Computed bulk modulus, elastic constant C33 and Young's modulus for a set of crystals of three elements

The table below lists the bulk modulus, elastic constant C33 and Young's modulus of 16 crystals of three elements, as calculated with MACE-MPA-0 in MACE.

| crystal | structure | bulk modulus (GPa) | C33 (GPa) | Young's modulus (GPa) |
|---|---|---|---|---|
| CoRu2W | P-6m2 | 299.7 | 525.07 | 289.4 |
| CoRe6Mo | P-6m2 | 310.3 | 570.30 | 261.7 |
| FeNi4Pd | P-3m1 | 192.7 | 358.77 | 207.9 |
| TiCo4W | P-6m2 | 196.7 | 288.95 | 196.8 |
| V2MnCo | P4/mmm | 197.9 | 240.36 | 172.6 |
| ScIn3O6 | R32 | 157.0 | 213.68 | 170.5 |
| TiTaRu2 | P4/mmm | 224.9 | 249.27 | 162.2 |
| MgGa6Fe6 | P6/mmm | 112.1 | 248.76 | 153.1 |
| ScInN2 | P-4m2 | 118.7 | 154.47 | 112.2 |
| Li2LaAl3 | P6/mmm | 54.4 | 110.54 | 97.6 |
| Al2CuAg | R3m | 91.7 | 168.99 | 81.8 |
| Mg2CdP2 | P-4m2 | 62.2 | 121.64 | 74.9 |
| Al2TeS | P4/mmm | 48.9 | 99.50 | 67.0 |
| Al7GaAg4 | R3m | 70.9 | 107.87 | 48.2 |
| LiCdH2 | P4/mmm | 35.5 | 62.47 | 37.7 |
| Sr3GeTe | P3m1 | 27.8 | 37.35 | 30.3 |

Of the crystals in the table, CoRu2W has the highest Young's modulus, at 289.4 GPa, and Sr3GeTe the lowest Young's modulus, at 30.3 GPa. Comparing the columns shows that a higher elastic constant C33 mostly accompanies a higher Young's modulus, even if the pattern has exceptions. One exception is V2MnCo compared with TiTaRu2. Although the Young's modulus of V2MnCo is higher, at 172.6 GPa against 162.2 GPa, its elastic constant C33 of 240.36 GPa is lower than the 249.27 GPa of TiTaRu2. Likewise, ScIn3O6 has a higher Young's modulus than MgGa6Fe6 (170.5 GPa against 153.1 GPa), and still the elastic constant C33 of ScIn3O6 is lower, with 213.68 GPa compared with 248.76 GPa. A mean Young's modulus of 230.1 GPa is found for the 4 crystals that contain cobalt, and one of 103.6 GPa for the remaining crystals.